The table below lists 12 crystals that contain arsenic. For each crystal it gives the density of states at the Fermi level and density. All values were calculated with PBEsol in GPAW.

```
crystal            DOS at the Fermi level (states/eV per atom)  density (g/cm³)
Rb2NbAsP (Immm)                                           1.91             3.95
BSbAsP (R3m)                                              0.19             4.88
Ga2SbAs (R3m)                                             0.02             5.41
In2SbAs (R3m)                                             0.02             5.69
CoAsO3 (P4mm)                                             0.51             5.84
Zn2AsI (P-6m2)                                            0.20             6.37
GaAs (rock salt)                                          0.57             6.39
TlBAsP (R3m)                                              0.16             6.77
Ni2AsP (C2/m)                                             0.44             7.11
LaCo2As2 (I4/mmm)                                         0.51             8.10
Ag5As (R32)                                               0.26            10.01
Au5As (R32)                                               0.31            16.77
```

Does the density of states at the Fermi level depend on the density here? The table gives no clear sign of it. Let us compare averages. The 3 crystals that contain antimony have a mean density of states at the Fermi level of 0.08 states/eV per atom. The rest have a mean density of states at the Fermi level of 0.54 states/eV per atom.